Calculated net spin moment per atom and band gap on the k-point mesh of crystals of space group C2/m

This table collects 14 crystals of space group C2/m together with their net spin moment per atom and band gap on the k-point mesh. The values come from calculations with PBE+U, run in VASP 6.6.1. Zero stands for any gap under 0.1 eV. The mean atomic mass in the table is not a result of the calculations. It follows directly from the chemical formula.

| crystal | net moment per atom (μB) | gap on the k-point mesh (eV) | mean atomic mass (u) |
|---|---|---|---|
| Gd2CoSi2 | 3.0 | 0.00 | 85.92 |
| Mn2CoCu3O6 | 0.8 | 0.00 | 37.95 |
| SrLu2Mn2O7 | 0.7 | 0.00 | 54.95 |
| TlFe5O8 | 0.5 | 0.82 | 43.69 |
| Cr4Cd2O9F2 | 0.5 | 0.00 | 36.16 |
| Li3Fe4NiO8 | 0.4 | 1.89 | 26.93 |
| Hf2MnTlF11 | 0.3 | 4.57 | 55.02 |
| V3GaAg2O8 | 0.3 | 0.70 | 40.45 |
| Rb2V6O13 | 0.3 | 0.74 | 32.60 |
| V7PbO12 | 0.1 | 0.00 | 37.79 |
| Hf2NiAgF11 | 0.1 | 3.02 | 48.83 |
| RbLaNiO3 | 0.0 | 2.65 | 55.18 |
| Ca2VSbO6 | 0.0 | 2.06 | 34.89 |
| Sr2MgMn2F10 | 0.0 | 3.75 | 33.29 |

As a general tendency, the band gap on the k-point mesh is smaller where the net spin moment per atom is larger. Here is one case that does not fit: the net spin moment per atom is 0.5 μB for TlFe5O8 and 0.1 μB for V7PbO12, while the band gap on the k-point mesh is 0.82 eV for TlFe5O8 and 0.00 eV for V7PbO12, so TlFe5O8 has the larger band gap on the k-point mesh of the two. Averaged over the 4 crystals that contain fluorine, the band gap on the k-point mesh is 2.83 eV. Over all the others, it is 0.89 eV.

Calculations of this kind say nothing about whether each of these crystals can be made, and some of them exist only on paper.